Computed mean nearest-neighbour distance, effective electron mass and minimum direct gap for a set of crystals that contain arsenic

Listed below are 11 crystals that contain arsenic and their mean nearest-neighbour distance, effective electron mass and minimum direct gap, each computed in the unnamed code with PBE.

| crystal | mean nearest-neighbour distance (Å) | electron mass (mₑ) | minimum direct gap (eV) |
|---|---|---|---|
| TaNb2AsO10 (Amm2) | 1.8192 | 2.62 | 3.103 |
| Y2TaAsO8 (Cm) | 1.9496 | 1.46 | 3.188 |
| Ba3BAsO3 (P6_3/mmc) | 2.1717 | 0.89 | 1.782 |
| Al3Ga3As4P2 (Cm) | 2.4185 | 0.10 | 1.299 |
| Al4SbAsP2 (Amm2) | 2.4470 | 0.29 | 0.668 |
| AlAs (zinc blende) | 2.4805 | 0.32 | 1.775 |
| AlIn3As2P2 (Amm2) | 2.5249 | 0.04 | 0.398 |
| Ca4BiAsO (I4mm) | 2.6374 | 0.25 | 1.255 |
| RbMg2AsSe (I-4m2) | 2.6995 | 0.14 | 0.650 |
| Li6BiAs (P4/mmm) | 2.7559 | 0.35 | 0.637 |
| RbCa2AsSe (I-4m2) | 2.9316 | 0.26 | 0.811 |

In general, the minimum direct gap is smaller where the mean nearest-neighbour distance is larger. This does not hold for RbCa2AsSe compared with AlIn3As2P2. With a larger mean nearest-neighbour distance, 2.9316 Å versus 2.5249 Å, RbCa2AsSe nonetheless has a larger minimum direct gap, 0.811 eV versus 0.398 eV.

Whether each of these crystals can be synthesised is not established by such calculations. Some are known only as hypothetical structures.